**Values of density and refractive index for crystals of space group R3**

The table lists the density and refractive index of 8 crystals of space group R3, calculated with PBEsol in VASP.

\begin{tabular}{lrr}
\hline
crystal & density (g/cm³) & long-wavelength refractive index \\
\hline
Ga3InO6 & 6.686 & 2.140 \\
CsCdAs3O6 & 4.296 & 1.934 \\
Ti2ZnCdO6 & 5.590 & 2.413 \\
Si3Ge3N8 & 4.712 & 2.275 \\
Y3GaO6 & 5.548 & 2.088 \\
Hf3Si3N8 & 7.569 & 2.582 \\
ScAlGa2O6 & 5.181 & 2.067 \\
Al3InO6 & 5.111 & 1.924 \\
\hline
\end{tabular}

The table shows a broad positive relation between density and refractive index: a higher density usually accompanies a higher refractive index. The trend does not hold for Y3GaO6 relative to Si3Ge3N8: density 5.548 g/cm³ against 4.712 g/cm³, refractive index 2.088 against 2.275. The crystal with the higher density thus has the lower refractive index.

Calculations of this kind do not show whether all of these crystals can be made. Some of them exist only on paper.